## Distance to the site's neighbours, change in volume per atom and maximum atomic spin moment of point defects in crystals that contain antimony

For 8 point defects in crystals that contain antimony, the distance to the site's neighbours, change in volume per atom and maximum atomic spin moment were computed at the rev-vdW-DF2 level with VASP. The results are collected in the table.

| crystal | crystal structure | defect | mean distance to neighbours (Å) | change in volume (%) | max. spin moment of an atom (μB) |
|---|---|---|---|---|---|
| GeSb4Te7 | P-3m1 | 25% Ti | 2.8765 | -4.02 | 0.8 |
| Ge2Sb2Te5 | P-3m1 | 25% Ti | 2.8877 | -3.22 | 0.9 |
| TlSbO2 | P4mm | 25% Zn, −2.25% biaxial strain in the (001) plane | 2.0796 | -2.91 | 0.1 |
| GeBiSbSe4 | R3m | Ti-doped, cell of 28 atoms | 2.6552 | -2.19 | 0.7 |
| BiSb3Te5Se | R3m | Ti-doped, cell of 30 atoms | 2.8516 | -1.46 | 0.8 |
| Sb2Te2Se | R3m | Ti-doped, cell of 35 atoms | 2.7471 | -1.12 | 0.5 |
| ScGe2SbTe5 | P3m1 | Ti-doped, cell of 36 atoms | 2.8684 | -0.93 | 0.7 |
| Sb2Se3 | Pnma | 6.25% Si | 2.6566 | -0.76 | 0.2 |

Among the crystals listed, Ge2Sb2Te5 with 25% Ti has the largest distance to the site's neighbours, at 2.8877 Å, and TlSbO2 with 25% Zn the smallest, at 2.0796 Å. The maximum atomic spin moment is mostly larger where the distance to the site's neighbours is larger. Against this trend, the maximum atomic spin moment of Ti-doped Sb2Te2Se (0.5 μB) is smaller than that of Ti-doped GeBiSbSe4 (0.7 μB), even though the distance to the site's neighbours of Ti-doped Sb2Te2Se (2.7471 Å) is larger than that of Ti-doped GeBiSbSe4 (2.6552 Å). The distance to the site's neighbours of Ti-doped GeBiSbSe4 (2.6552 Å) is nearly the same as that of Sb2Se3 with 6.25% Si (2.6566 Å), but the maximum atomic spin moment differs clearly: 0.7 μB against 0.2 μB. Averaged over the 5 crystals that contain tellurium, the distance to the site's neighbours is 2.8463 Å. For the other crystals the average is 2.4638 Å.